The distance to the site's neighbours and gap between filled and empty levels given below for 9 antimony-doped crystals that contain arsenic were obtained from PBEsol calculations performed with GPAW.

```
crystal	crystal structure	defect	mean distance to neighbours (Å)	gap between filled and empty levels (eV)
Al4AsP3	R3m	Sb-doped, cell of 32 atoms	2.5614	0.75
RbZn4As3	P4/mmm	Sb-doped, cell of 32 atoms	2.7337	0.00
Al4As2PN	Cm	Sb-doped, cell of 32 atoms	2.5758	0.00
GaAlAs2	R3m	Sb-doped, cell of 28 atoms	2.6047	0.84
AlAs	wurtzite	Sb-doped, cell of 48 atoms	2.6100	1.56
Ga5BAs6	Pmm2	Sb-doped, cell of 24 atoms	2.5785	0.23
CdAs2	I4_122	Sb-doped, cell of 24 atoms	2.7282	0.23
Al2GaAs3	P3m1	Sb-doped, cell of 24 atoms	2.5888	0.88
Ga3InAs4	P3m1	Sb-doped, cell of 48 atoms	2.6188	0.00
```

Within this set, the distance to the site's neighbours shows no systematic dependence on the gap between filled and empty levels. Averaged over the 5 crystals that contain aluminium, the gap between filled and empty levels is 0.81 eV. For the other crystals the average is 0.12 eV.